The following table collects the calculated elastic constant C11, shear modulus and elastic constant C12 of 9 crystals of space group P-6m2 that contain nitrogen. The calculations were carried out in UPET at the PET-OMat-S level. Mean atomic masses are included for reference. They are fixed by the formula and are not calculated quantities.

<table>
<tr><th>crystal</th><th>C11 (GPa)</th><th>shear modulus (GPa)</th><th>mean atomic mass (u)</th><th>C12 (GPa)</th></tr>
<tr><td>TiIn2CoN4</td><td>196.6</td><td>31.84</td><td>49.1</td><td>125</td></tr>
<tr><td>YGaN2</td><td>171.2</td><td>44.33</td><td>46.7</td><td>137</td></tr>
<tr><td>MgTiIn2N4</td><td>219.1</td><td>46.36</td><td>44.7</td><td>170</td></tr>
<tr><td>ZrNb4C2N3</td><td>465.2</td><td>132.40</td><td>52.9</td><td>164</td></tr>
<tr><td>Nb5MoN6</td><td>531.0</td><td>169.16</td><td>53.7</td><td>229</td></tr>
<tr><td>TaNb4C2N3</td><td>514.1</td><td>172.59</td><td>61.9</td><td>168</td></tr>
<tr><td>Ta5MoN6</td><td>622.9</td><td>204.82</td><td>90.4</td><td>196</td></tr>
<tr><td>TiTa2Nb2N5</td><td>580.9</td><td>205.83</td><td>66.6</td><td>170</td></tr>
<tr><td>V5MoN6</td><td>652.5</td><td>236.61</td><td>36.2</td><td>173</td></tr>
</table>

A higher elastic constant C12 goes, as a rule, with a higher elastic constant C11. A counterexample is provided by Nb5MoN6 and V5MoN6. The elastic constant C12 is 229 GPa for Nb5MoN6 and 173 GPa for V5MoN6, so that of Nb5MoN6 is higher. The elastic constant C11 is 531.0 GPa for Nb5MoN6 and 652.5 GPa for V5MoN6, so that of Nb5MoN6 is lower. For V5MoN6 173 GPa, Nb5MoN6 229 GPa, Ta5MoN6 196 GPa, in which one element moves down its group, the elastic constant C12 shows no uniform trend. Of the crystals listed, 3 contain molybdenum. Their mean elastic constant C12 is 199 GPa, while that of the others is 156 GPa. With almost equal elastic constant C12, at 170 GPa for MgTiIn2N4 and 173 GPa for V5MoN6, the two crystals differ distinctly in elastic constant C11, at 219.1 GPa and 652.5 GPa respectively.